Table of electron affinity, ionisation energy and minimum direct gap for films that contain arsenic

This table collects calculated electron affinity, ionisation energy and minimum direct gap for 15 films that contain arsenic, obtained with PBE+D3 in CP2K. These calculations start from structures relaxed with another method, PBEsol.

<table>
<tr><th>crystal</th><th>crystal structure</th><th>film</th><th>electron affinity (eV)</th><th>ionisation energy (eV)</th><th>minimum direct gap (eV)</th></tr>
<tr><td>Al5As2P3(100)</td><td>Imm2</td><td>3.9 Å</td><td>3.9</td><td>6.097</td><td>2.24</td></tr>
<tr><td>Cd2As2O7(110)</td><td>C2/m</td><td>16.4 Å</td><td>5.4</td><td>7.263</td><td>2.09</td></tr>
<tr><td>GaIn4As2P3(11-20)</td><td>R3m</td><td>4.2 Å</td><td>3.6</td><td>5.313</td><td>1.86</td></tr>
<tr><td>AlInAsP(11-20)</td><td>P3m1</td><td>8.1 Å</td><td>3.9</td><td>5.401</td><td>1.72</td></tr>
<tr><td>MgGeAsP(11-20)</td><td>R3m</td><td>4.0 Å</td><td>4.3</td><td>5.659</td><td>1.34</td></tr>
<tr><td>GaAs(11-20)</td><td>wurtzite</td><td>12.0 Å</td><td>3.7</td><td>4.864</td><td>1.18</td></tr>
<tr><td>AlGa2As3(11-20)</td><td>P3m1</td><td>10.1 Å</td><td>4.3</td><td>5.061</td><td>1.16</td></tr>
<tr><td>CdAs(010)</td><td>Pbca</td><td>3.9 Å</td><td>3.6</td><td>4.473</td><td>1.08</td></tr>
<tr><td>Ga3Sb2As(11-20)</td><td>P3m1</td><td>8.5 Å</td><td>3.9</td><td>4.607</td><td>0.95</td></tr>
<tr><td>InAs(110)</td><td>zinc blende</td><td>6.5 Å</td><td>4.5</td><td>4.858</td><td>0.89</td></tr>
<tr><td>Ga3In2As5(100)</td><td>C2</td><td>18.5 Å</td><td>3.7</td><td>4.599</td><td>0.88</td></tr>
<tr><td>CdGeAs2(110)</td><td>–</td><td>8 Å, As at the surface</td><td>4.2</td><td>4.809</td><td>0.83</td></tr>
<tr><td>Cd2Ge2As3N(110)</td><td>–</td><td>8 Å, N at the surface</td><td>4.2</td><td>4.813</td><td>0.69</td></tr>
<tr><td>Cd2Ge2BiAs3(110)</td><td>–</td><td>8 Å, Bi at the surface</td><td>3.9</td><td>4.290</td><td>0.68</td></tr>
<tr><td>AlGaAsN(11-20)</td><td>R3m</td><td>7.1 Å</td><td>4.5</td><td>4.971</td><td>0.47</td></tr>
</table>

- The ionisation energy ranges from 4.290 eV for Cd2Ge2BiAs3(110) to 7.263 eV for Cd2As2O7(110).
- The ionisation energy generally follows the minimum direct gap: a larger minimum direct gap mostly comes with a higher ionisation energy.
- The tendency does not hold for CdAs(010) and AlGaAsN(11-20). With 1.08 eV against 0.47 eV, CdAs(010) leads in minimum direct gap, while its ionisation energy of 4.473 eV is lower than the 4.971 eV of AlGaAsN(11-20).